Density, mean nearest-neighbour distance and formation energy in crystals of space group Pmm2

Here we compare density, mean nearest-neighbour distance and formation energy for 8 crystals of space group Pmm2. The values come from calculations with LAK, run in VASP.

| crystal | density (g/cm³) | mean nearest-neighbour distance (Å) | formation energy (eV/atom) |
|---|---|---|---|
| KScZr2O6 | 4.119 | 2.09 | -3.3777 |
| BaTi2PbO6 | 6.531 | 2.05 | -3.0483 |
| TiSnPb2O6 | 8.236 | 2.07 | -2.1726 |
| BaSn2PbO6 | 7.919 | 2.20 | -2.1383 |
| NbVN2 | 7.036 | 2.16 | -1.1317 |
| CaPbPBr | 3.787 | 2.76 | -1.0165 |
| CdHgTeSe | 6.290 | 2.77 | -0.3721 |
| CoNiSiGe | 7.437 | 2.37 | -0.0177 |

At the top of the range is CdHgTeSe, with the largest mean nearest-neighbour distance: 2.77 Å. At the bottom is BaTi2PbO6, with 2.05 Å. Crystals with a larger mean nearest-neighbour distance mostly have a higher formation energy as well. The trend is not strict. KScZr2O6 goes against this. Its mean nearest-neighbour distance is larger than that of BaTi2PbO6, 2.09 Å against 2.05 Å. Yet its formation energy is lower: -3.3777 eV/atom against -3.0483 eV/atom.